The table lists the volumes per atom of 6 crystals of space group P6_3/mmc, calculated with PET-MAD-S 1.6 in UPET 0.3.1. The mean atomic mass is not a result of the calculations. It follows directly from the chemical formula.

| crystal | volume per atom (Å³) | mean atomic mass (u) |
|---|---|---|
| CaMg2 | 28.73 | 30 |
| ScP | 19.21 | 38 |
| Ti3In | 17.97 | 65 |
| K2CO3 | 16.28 | 23 |
| Mo2N | 11.87 | 69 |
| WMoN2 | 10.08 | 77 |

No crystal in the table has a volume per atom above that of CaMg2, which is 28.73 Å³, and none has one below that of WMoN2, which is 10.08 Å³. The mean atomic mass mostly runs against the volume per atom: crystals with a larger volume per atom generally show a lower mean atomic mass. An exception can be seen in ScP and K2CO3. With a volume per atom of 19.21 Å³ against 16.28 Å³, ScP has the larger volume per atom, and still its mean atomic mass is higher: 38 u against 23 u for K2CO3.